The table lists the density of states near the Fermi level, maximum atomic spin moment and work function of 6 films that contain manganese, all calculated with LDA in CP2K 2026.2.

```
crystal,crystal structure,film,DOS within 0.2 eV of the Fermi level (states/eV per atom),max. spin moment of an atom (μB),work function (eV)
MnSe(001),rock salt,10.2 Å,0.498,4.5,3.99
MnCoSi(010),Pnma,5.3 Å,0.741,3.4,4.66
Mn3P2Te(100),–,"8 Å, Te at the surface",0.690,3.0,4.58
Mn3AsP2(100),–,"8 Å, As at the surface",0.730,2.8,4.70
MnP(100),–,"8 Å, P at the surface",0.766,2.6,4.88
Mn3BP2(100),–,"8 Å, B at the surface",0.690,2.3,4.72
```

Of all entries, MnSe(001) shows the largest maximum atomic spin moment and Mn3BP2(100) the smallest maximum atomic spin moment. There is a tendency for the maximum atomic spin moment to be smaller in crystals whose work function is larger. MnCoSi(010) and Mn3P2Te(100) go against the tendency. With 4.66 eV against 4.58 eV, the work function of MnCoSi(010) is larger, while its maximum atomic spin moment, 3.4 μB, is larger than that of Mn3P2Te(100), 3.0 μB.